## Computed maximum atomic spin moment and maximum gap near the Fermi level of point defects in crystals that contain oxygen

This table gives the maximum atomic spin moment and maximum gap near the Fermi level of 11 point defects in crystals that contain oxygen. The values come from PBE+D3 calculations run in CP2K 2026.2. Atomic positions and cells were relaxed beforehand with r2SCAN.

| crystal | crystal structure | defect | max. spin moment of an atom (μB) | max. gap near the Fermi level (eV) |
|---|---|---|---|---|
| GeSn3O8 | Immm | N-doped, cell of 24 atoms | 0.9 | 1.00 |
| SiGe2SnO8 | P2 | Ge vacancy (site 2 of 2), cell of 23 atoms | 0.7 | 1.48 |
| SiGe3O8 | C2 | Ge vacancy (site 2 of 2), cell of 23 atoms | 0.9 | 1.74 |
| ZnCdSiGeO6 | R3 | Al-doped, cell of 40 atoms | 0.1 | 2.45 |
| Li3AsO4 | Pmn2_1 | N-doped, cell of 32 atoms | 0.9 | 2.65 |
| K2Al2Sb2O7 | P-3m1 | Pb-doped, cell of 26 atoms | 0.4 | 2.71 |
| MgCdC2O6 | R-3 | Li-doped, cell of 40 atoms | 0.1 | 3.71 |
| AlHO2 | Pa-3 | N-doped, cell of 32 atoms | 0.8 | 3.73 |
| BPO4 | I-4 | P vacancy, cell of 47 atoms | 1.2 | 5.18 |
| SiO2 | P3_221 | Al-doped, cell of 27 atoms | 0.2 | 5.57 |
| Al2O3 | R-3c | Al vacancy, cell of 39 atoms | 0.6 | 5.61 |

The maximum gap near the Fermi level ranges from 1.00 eV for N-doped GeSn3O8 to 5.61 eV for the Al vacancy in Al2O3. Knowing the maximum gap near the Fermi level of a crystal here gives no clear hint about its maximum atomic spin moment.

The mean maximum gap near the Fermi level is 1.67 eV for the 4 crystals that contain germanium. It is 4.17 eV for the remaining crystals. Li-doped MgCdC2O6 and N-doped AlHO2 agree closely in maximum gap near the Fermi level, with 3.71 eV and 3.73 eV. They differ clearly in maximum atomic spin moment, with 0.1 μB and 0.8 μB.